Table of density and lattice parameter b for crystals of space group Immm that contain gallium

This table gives density and lattice parameter b for 8 crystals of space group Immm that contain gallium. Calculations done in the unnamed code at the r2SCAN level.

| crystal | density (g/cm³) | b (Å) |
|---|---|---|
| Sc4GaN5 | 4.815 | 4.484 |
| Ca3Ga8 | 4.821 | 4.295 |
| Sc3Ga2N5 | 5.393 | 4.464 |
| Y3Ga8 | 6.260 | 4.212 |
| Ga3RuC4 | 6.340 | 4.108 |
| Ga8Cd3 | 6.624 | 4.221 |
| YGa2N3 | 6.624 | 4.679 |
| Ga8Pb3 | 7.927 | 4.387 |

No clear link between density and lattice parameter b in this table. Mean lattice parameter b for the 3 crystals that contain nitrogen: 4.542 Å. For the rest: 4.245 Å.